### Calculated maximum atomic spin moment and volume per atom of crystals that contain manganese

The values in this table come from PBE calculations in VASP and cover the maximum atomic spin moment and volume per atom of 7 crystals that contain manganese.

<table>
<tr><th>crystal</th><th>structure</th><th>max. spin moment of an atom (μB)</th><th>volume per atom (Å³)</th></tr>
<tr><td>Na4MnNiCl8</td><td>P2/m</td><td>4.46</td><td>22.5</td></tr>
<tr><td>ScMn2Sb2</td><td>P-3m1</td><td>2.99</td><td>21.5</td></tr>
<tr><td>LaMnFeGe2</td><td>I-4m2</td><td>2.86</td><td>18.0</td></tr>
<tr><td>ScMnGa3</td><td>P4/mmm</td><td>2.63</td><td>16.4</td></tr>
<tr><td>Mn4Ir7Ge6</td><td>Im-3m</td><td>3.79</td><td>15.4</td></tr>
<tr><td>MnCu2SnO4</td><td>I-42m</td><td>4.20</td><td>13.5</td></tr>
<tr><td>MnFeCo3Ni3</td><td>P-4m2</td><td>2.90</td><td>11.2</td></tr>
</table>

The volume per atom ranges from 11.2 Å³ for MnFeCo3Ni3 to 22.5 Å³ for Na4MnNiCl8. The maximum atomic spin moment does not follow the volume per atom in any clear way here.